Calculated Poisson's ratio, maximum zone-centre phonon frequency without LO shift and minimum optical phonon frequency of crystals that contain sulfur

UPET calculations at the PET-MAD-S 1.6+D3(BJ) level gave the Poisson's ratio, maximum zone-centre phonon frequency without LO shift and minimum optical phonon frequency of 9 crystals that contain sulfur shown in the table.

| crystal | structure | Poisson's ratio | max. phonon at Γ, no LO shift (cm⁻¹) | min. optical phonon at Γ (cm⁻¹) |
|---|---|---|---|---|
| ZnAlBS4 | I-4 | 0.2793 | 646.57 | 125.1 |
| ZnAlInS4 | I-4 | 0.2723 | 448.93 | 95.1 |
| Ga5InS6 | Cm | 0.2628 | 374.01 | 65.6 |
| Hf3TiS8 | P2/m | 0.2325 | 338.49 | 60.6 |
| HfSnSe2S2 | P-3m1 | 0.2442 | 359.34 | 28.2 |
| Sb2SeSI2 | Pmn2_1 | 0.2714 | 317.79 | 26.6 |
| WSeS | P-3m1 | 0.2496 | 417.25 | 17.5 |
| W3MoSe2S6 | Imm2 | 0.2577 | 428.92 | 15.3 |
| Hg4Se3S | Pm | 0.3850 | 249.31 | 15.0 |

Hg4Se3S has the highest Poisson's ratio (0.3850) and Hf3TiS8 the lowest (0.2325). The values show no clear connection between Poisson's ratio and maximum zone-centre phonon frequency without LO shift.